**Calculated electron affinity, ionisation energy and band gap for films that contain boron**

Each of the 7 films that contain boron in the table has its electron affinity, ionisation energy and band gap listed, as calculated with PBEsol in SIESTA 5.4.2. The geometries were taken from an earlier relaxation with PBE.

| crystal | crystal structure | film | electron affinity (eV) | ionisation energy (eV) | band gap (eV) |
|---|---|---|---|---|---|
| AlBN2(010) | Cm | 8.2 Å | 2.717 | 4.8 | 2.1 |
| BN(10-10) | wurtzite | 15.5 Å | 2.732 | 6.5 | 3.8 |
| YInB2N4(010) | Cm | 7.2 Å | 3.085 | 4.2 | 1.1 |
| LiBC(11-20) | P6_3/mmc | 5.5 Å | 3.380 | 4.1 | 0.8 |
| Al3B2As3P2(11-20) | R3m | 3.7 Å | 3.904 | 5.5 | 1.6 |
| InBPN(11-20) | R3m | 8.5 Å | 4.554 | 4.7 | 0.2 |
| NbBO4(110) | I4_1/amd | 6.7 Å | 5.112 | 7.7 | 2.6 |

BN(10-10) tops the table in band gap with 3.8 eV, while InBPN(11-20) comes last with 0.2 eV. In most pairs, the crystal with the higher ionisation energy also has the larger band gap. An exception appears with Al3B2As3P2(11-20) (ionisation energy 5.5 eV, band gap 1.6 eV) and AlBN2(010) (ionisation energy 4.8 eV, band gap 2.1 eV): the crystal with the higher ionisation energy, Al3B2As3P2(11-20), has the smaller band gap.